For 6 crystals of space group Imm2, the table gives the density, Debye temperature, bulk modulus and longitudinal speed of sound as calculated with PBE using VASP.

```
crystal       density (g/cm³)  elastic Debye temperature (K)  bulk modulus (GPa)  longitudinal speed of sound (km/s)
Al3PN2                   2.90                          738.1               139.1                                9.22
AlGa4P5                  3.67                          443.8                77.9                                6.29
Ga5Sb2As2P               5.04                          299.8                55.2                                4.53
Mg3Se2S                  2.85                          280.8                48.6                                5.02
Al2In3Sb3As2             4.88                          237.5                45.8                                4.02
Cd2HgS3                  5.47                          197.1                52.6                                3.70
```

A higher longitudinal speed of sound mostly goes with a lower density. Compared with Mg3Se2S, Al3PN2 has the higher longitudinal speed of sound (9.22 km/s against 5.02 km/s) and still the higher density (2.90 g/cm³ against 2.85 g/cm³). Cd2HgS3 has the highest density in the table (5.47 g/cm³). The lowest belongs to Mg3Se2S (2.85 g/cm³).